# The mean nearest-neighbour distance and band gap of crystals that contain selenium

This table collects the calculated mean nearest-neighbour distance and band gap of 10 crystals that contain selenium. All values come from r2SCAN calculations carried out in GPAW 26.7.0.

| crystal | mean nearest-neighbour distance (Å) | band gap (eV) |
|---|---|---|
| CaSe (rock salt) | 2.971 | 2.54 |
| ZrSnSe4 (I-4) | 2.544 | 1.24 |
| CdPbTeSe (P3m1) | 2.818 | 0.95 |
| Cd3HgSe2S2 (P3m1) | 2.588 | 0.68 |
| LiAsSe2 (C2/m) | 2.486 | 0.51 |
| In3AgSb2Se2 (P-4m2) | 2.718 | 0.00 |
| ZrHfTi2Se8 (C222) | 2.571 | 0.00 |
| SnPbSeS (P4/mmm) | 2.994 | 0.00 |
| TiVW2Se8 (Cmm2) | 2.449 | 0.00 |
| LiAsSe2 (P4/mmm) | 2.646 | 0.00 |

No clear pattern links the mean nearest-neighbour distance to the band gap in these data.